Below are 12 nitrogen interstitials in crystals that contain boron. For each one the table gives the defect formation energy, density of states near the Fermi level and maximum shift of a host atom, as calculated with PBEsol in VASP.

```
crystal    crystal structure                                                                      defect  defect formation energy (eV)  DOS within 0.4 eV of the Fermi level (states/eV per atom)  max. shift of a host atom (Å)
Sc2BC2                I4/mmm  N interstitial, −0.75% biaxial strain in the (001) plane, cell of 26 atoms                          0.16                                                        0.3                            0.8
La4B2N5                 C2/m                                            N interstitial, cell of 34 atoms                          0.04                                                        0.1                            0.6
GaBSbN                  P3m1                                            N interstitial, cell of 37 atoms                          0.30                                                        0.2                            0.6
YB6                    Pm-3m                                            N interstitial, cell of 29 atoms                          1.05                                                        0.2                            0.5
FeNiB2                  C2/m                                            N interstitial, cell of 25 atoms                          3.68                                                        0.5                            0.3
NbB2                  P6/mmm                                            N interstitial, cell of 25 atoms                          4.37                                                        0.3                            0.3
W2B                   I4/mcm                                            N interstitial, cell of 25 atoms                          2.11                                                        0.5                            0.3
CdSnB4                  Pmmm                                            N interstitial, cell of 25 atoms                          5.13                                                        0.2                            0.3
Mg2AlB6               P6/mmm                                            N interstitial, cell of 37 atoms                          1.21                                                        0.1                            0.3
MnB2                  P6/mmm                                            N interstitial, cell of 25 atoms                          4.87                                                        0.5                            0.3
FeCo2NiB4               Amm2                                            N interstitial, cell of 25 atoms                          3.80                                                        0.5                            0.2
VB2                   P6/mmm                                            N interstitial, cell of 25 atoms                          4.63                                                        0.4                            0.2
```

Of all entries, the N interstitial in CdSnB4 has the highest defect formation energy at 5.13 eV, and the N interstitial in La4B2N5 has the lowest defect formation energy at 0.04 eV. Crystals with a higher defect formation energy tend to have a smaller maximum shift of a host atom, though there are exceptions. Counterexample: the N interstitial in CdSnB4, defect formation energy 5.13 eV, maximum shift of a host atom 0.3 Å, against the N interstitial in FeCo2NiB4, defect formation energy 3.80 eV, maximum shift of a host atom 0.2 Å. The defect formation energy is higher for the N interstitial in CdSnB4, the maximum shift of a host atom larger.

The defects here carry no charge. Energies are given for atoms exchanged with the pure elements.